**Calculated band gaps of crystals that contain oxygen**

Below are the band gaps of 12 crystals that contain oxygen. They were calculated, not measured. The method was TPSS, and the program was VASP. The crystal structures had been relaxed with r2SCAN before these calculations. The mean atomic mass depends only on the formula. It is not an output of the calculations.

\begin{tabular}{lrr}
\hline
crystal & band gap (eV) & mean atomic mass (u) \\
\hline
AuO2 (Fd-3m) & 0.00 & 76 \\
GeO2 (fluorite) & 0.00 & 35 \\
Y3VO6 (P-62m) & 0.47 & 41 \\
Y2O3 (Ia-3) & 4.27 & 45 \\
CdTiO3 (I4/mcm) & 1.84 & 42 \\
Hf2GeSnO8 (Imm2) & 2.19 & 56 \\
Sr2ZrHfO6 (P4/mmm) & 3.58 & 54 \\
Ba2TaFeO6 (P4/mmm) & 0.00 & 61 \\
HfMoN2O2 (C2/m) & 0.76 & 56 \\
TiTaO4 (I-4m2) & 0.00 & 49 \\
Sr2Ti2P2OF2 (I4/mmm) & 0.00 & 43 \\
In6WO12 (R-3) & 2.17 & 56 \\
\hline
\end{tabular}

The band gaps and the mean atomic masses of these crystals appear unrelated.